Calculated minimum optical phonon frequency, maximum zone-centre phonon frequency without LO shift and mean nearest-neighbour distance of crystals of three elements

The values in the table below are the minimum optical phonon frequency, maximum zone-centre phonon frequency without LO shift and mean nearest-neighbour distance of 12 crystals of three elements, calculated with SevenNet-l3i5 using SevenNet 0.13.0. The mean atomic mass in the table is not a result of the calculations but follows directly from the formula.

```
crystal            mean atomic mass (u)  min. optical phonon at Γ (cm⁻¹)  max. phonon at Γ, no LO shift (cm⁻¹)  mean nearest-neighbour distance (Å)
NbSi7C8 (R3m)                      24.1                            64.69                                   861                                1.910
NaLiO2 (P3m1)                      15.5                            47.72                                   866                                1.912
GaCuO2 (Cmmm)                      41.3                           -78.61                                   554                                1.924
ZnCu3F8 (Cmmm)                     34.0                            29.19                                   421                                1.988
Ca2PbO4 (I4/mmm)                   50.2                          -133.28                                   588                                2.131
TiMoN2 (Pmm2)                      43.0                           109.83                                   571                                2.160
TaMoC2 (P-6m2)                     75.2                           145.61                                   641                                2.227
V6FeAu (Pm-3)                      69.8                           131.15                                   242                                2.409
Al2NiCu2 (R3m)                     47.9                            69.63                                   391                                2.526
PtMoSe4 (Cmmm)                    101.2                           -52.76                                   225                                2.533
SrZn2Ga2 (P4/nmm)                  71.6                            29.81                                   186                                2.733
Ti2TaW (F-43m)                    115.1                            78.78                                   217                                2.806
```

Ti2TaW comes out with the largest mean nearest-neighbour distance in the table (2.806 Å), and NbSi7C8 with the smallest mean nearest-neighbour distance (1.910 Å). The mean nearest-neighbour distance and the mean atomic mass broadly go together here, so that a larger mean nearest-neighbour distance usually comes with a higher mean atomic mass.

An example that does not follow the pattern is Al2NiCu2, whose mean nearest-neighbour distance of 2.526 Å exceeds the 2.227 Å of TaMoC2, while the mean atomic mass of Al2NiCu2 (47.9 u) is lower than that of TaMoC2 (75.2 u). A similar mean nearest-neighbour distance does not guarantee a similar mean atomic mass: Al2NiCu2 and PtMoSe4 have mean nearest-neighbour distances of 2.526 Å and 2.533 Å but mean atomic masses of 47.9 u and 101.2 u. The phonon frequencies below follow the usual convention, so a negative value stands for an imaginary frequency. Any such value tells us the structure is not stable as it stands.